Table of minimum direct gap and volume per atom for crystals that contain caesium

Calculations with PBE+D4 in CP2K 2026.2 supply the minimum direct gap and volume per atom of the 12 crystals that contain caesium shown below. The mean atomic mass given in the table is determined by the composition alone and does not derive from the calculations.

| crystal | minimum direct gap (eV) | mean atomic mass (u) | volume per atom (Å³) |
|---|---|---|---|
| CsAu (CsCl type) | 1.578 | 165 | 40.1 |
| CsAgO (I4/mmm) | 1.503 | 86 | 27.6 |
| CsLaAl2As2 (Pm) | 0.298 | 79 | 34.0 |
| CsHgF3 (cubic perovskite) | 2.404 | 78 | 20.3 |
| Cs2Rb2BrCl3 (P4mm) | 4.664 | 78 | 35.2 |
| Cs3Sb2Cl9 (P-3m1) | 2.377 | 69 | 33.9 |
| CsGaS2 (C2/c) | 3.118 | 67 | 31.4 |
| CsCdF3 (cubic perovskite) | 4.185 | 60 | 18.8 |
| CsSrF3 (cubic perovskite) | 6.245 | 56 | 22.6 |
| Cs2CaH2Cl2 (P4/mmm) | 3.907 | 54 | 32.4 |
| CsNaF2 (R-3m) | 5.411 | 48 | 20.2 |
| CsCaF3 (cubic perovskite) | 6.977 | 46 | 19.2 |

The values of minimum direct gap lie between 0.298 eV, found for CsLaAl2As2, and 6.977 eV, found for CsCaF3. The mean atomic mass generally decreases as the minimum direct gap increases. Where the minimum direct gap is larger, the mean atomic mass is for the most part lower. An exception is found in Cs2Rb2BrCl3 and CsGaS2. The minimum direct gap of Cs2Rb2BrCl3 is larger (4.664 eV against 3.118 eV), but its mean atomic mass, at 78 u, is higher than that of CsGaS2, at 67 u. Averaged over the 5 crystals that contain fluorine, the minimum direct gap amounts to 5.044 eV. For the others, the average is 2.492 eV.